### Table: Debye temperature, volume per atom and formation energy for crystals that contain bismuth

We calculate Debye temperature, volume per atom and formation energy for 12 crystals that contain bismuth with MACE-MPA-0, using MACE, and list them below. The calculations do not produce the mean atomic mass. The formula determines it.

```
crystal,structure,elastic Debye temperature (K),mean atomic mass (u),volume per atom (Å³),formation energy (eV/atom)
MgBi2O6,Pmn2_1,366,60,14.03,-1.31
Ba2ScBiO6,P4/mmm,418,62,15.51,-2.51
Zn2AgBiO4,Pmc2_1,198,64,14.17,-0.96
Ni4BiAs3,Pmm2,281,84,15.79,-0.20
TaPb2BiO6,Pmna,277,90,15.74,-1.82
TiCoBi,half-Heusler,315,105,18.19,-0.32
ZnSiBiSb,I2_12_12_1,173,106,29.72,0.13
GaInBiP,P3m1,147,106,30.13,-0.01
AlGa3Bi3As,Pmm2,174,117,30.37,-0.05
Zr5Bi3As,P6_3/mcm,303,129,22.38,-0.59
Ga6Bi5Sb,Pmm2,174,132,32.06,-0.02
GaInBi2,P3m1,131,151,35.93,0.03
```

The Debye temperature is highest for Ba2ScBiO6, at 418 K, and lowest for GaInBi2, at 131 K. Sorting by formation energy roughly reverses the order by Debye temperature: the higher the formation energy, the lower the Debye temperature, on the whole. Exceptions exist, among them TiCoBi and TaPb2BiO6. The formation energy of TiCoBi is higher (-0.32 eV/atom versus -1.82 eV/atom), while its Debye temperature is higher (315 K versus 277 K). Compare also Ni4BiAs3 with Zn2AgBiO4: the higher formation energy belongs to Ni4BiAs3 at -0.20 eV/atom, against -0.96 eV/atom for Zn2AgBiO4, yet Ni4BiAs3 has the higher Debye temperature, 281 K against 198 K.